For 17 crystals that contain europium, elastic constant C44, density, shear modulus and elastic constant C11 were computed at the MACE-MPA-0 level using MACE 0.3.16 and are summarized in the table.

| crystal | structure | C44 (GPa) | density (g/cm³) | shear modulus (GPa) | C11 (GPa) |
|---|---|---|---|---|---|
| EuSnN2 | P3m1 | 5.6 | 6.91 | 6.45 | 86 |
| CaEu | WC type | 7.5 | 3.72 | 9.76 | 32 |
| EuTlSeS | R3m | 16.7 | 6.64 | 13.51 | 57 |
| NaEuGa6 | P4/mmm | 26.2 | 5.99 | 22.00 | 62 |
| EuZnCdP2 | P3m1 | 29.2 | 5.99 | 30.56 | 112 |
| EuSnSO2 | P4/mmm | 30.9 | 6.46 | 52.06 | 234 |
| EuPdRuAs2 | P4/nmm | 43.1 | 8.75 | 40.28 | 146 |
| EuGaRu2As | I4mm | 44.1 | 8.70 | 47.71 | 149 |
| Eu2Al3In | R-3m | 46.4 | 5.91 | 43.62 | 103 |
| BaEu3O4 | Pm-3m | 50.7 | 7.54 | 51.59 | 148 |
| SrEu3O4 | Pm-3m | 58.4 | 7.52 | 59.64 | 170 |
| EuO | rock salt | 60.0 | 8.49 | 61.93 | 185 |
| LaEuAl6Ru4 | P6/mmm | 69.5 | 6.60 | 41.31 | 140 |
| Eu2TiSnO6 | P4/mmm | 84.0 | 7.21 | 90.80 | 297 |
| BaEuTi2O6 | P4/mmm | 91.0 | 6.30 | 95.62 | 296 |
| CaEuTi2O6 | P4/mmm | 97.0 | 5.30 | 102.38 | 329 |
| SrEuTi2O6 | P4/mmm | 104.4 | 5.84 | 104.94 | 319 |

The density ranges from 3.72 g/cm³ for CaEu to 8.75 g/cm³ for EuPdRuAs2. Within this table, density does not follow elastic constant C11 in any evident way.